Films that contain selenium and their minimum direct gap, surface energy and electron affinity

Unnamed-code calculations with PBEsol supplied the minimum direct gap, surface energy and electron affinity of the 13 films that contain selenium tabulated below.

```
crystal            crystal structure    film  minimum direct gap (eV)  surface energy (J/m²)  electron affinity (eV)
Zn2BeTeSe2(11-20)               P3m1   9.9 Å                     1.95                  0.436                   3.607
Mg2CdSe3(010)                     Cc  12.7 Å                     2.11                  0.428                   4.069
Zn4CdTe4Se(100)                 Imm2   4.3 Å                     2.28                  0.277                   3.163
Cd4HgTe4Se(100)                 Imm2   9.1 Å                     1.22                  0.243                   4.072
ZnSe(11-20)                 wurtzite   8.0 Å                     2.16                  0.361                   3.686
Ag2SeO4(001)                    Fddd   6.3 Å                     0.99                  0.341                   5.669
Zn4Se3S(11-20)                   R3m   7.9 Å                     2.04                  0.413                   3.741
CdHg2Se2S(100)                Cmc2_1   6.4 Å                     1.49                  0.201                   4.346
Zn2SeS(11-20)                   P3m1   9.7 Å                     2.19                  0.391                   3.660
CdSe(10-10)                 wurtzite  14.9 Å                     1.01                  0.305                   4.671
Pb3Se2S(010)                    Immm   6.0 Å                     1.23                  0.184                   3.168
Lu2Se3(010)                     Immm  11.0 Å                     1.38                  0.440                   4.212
Hg2TeSe(11-20)                  P3m1  11.2 Å                     0.49                  0.126                   4.632
```

Of the crystals listed, Zn4CdTe4Se(100) has the largest minimum direct gap, 2.28 eV, and Hg2TeSe(11-20) the smallest, 0.49 eV. Crystals with a larger electron affinity tend to have a smaller minimum direct gap. Against the trend, Mg2CdSe3(010) combines a larger electron affinity than Pb3Se2S(010) (4.069 eV versus 3.168 eV) with a larger minimum direct gap (2.11 eV versus 1.23 eV). Among the 5 crystals that contain zinc, the minimum direct gap averages 2.12 eV. The remaining crystals average 1.24 eV. Zn4CdTe4Se(100) and Pb3Se2S(010) have nearly the same electron affinity, 3.163 eV and 3.168 eV, but clearly different minimum direct gaps, 2.28 eV and 1.23 eV.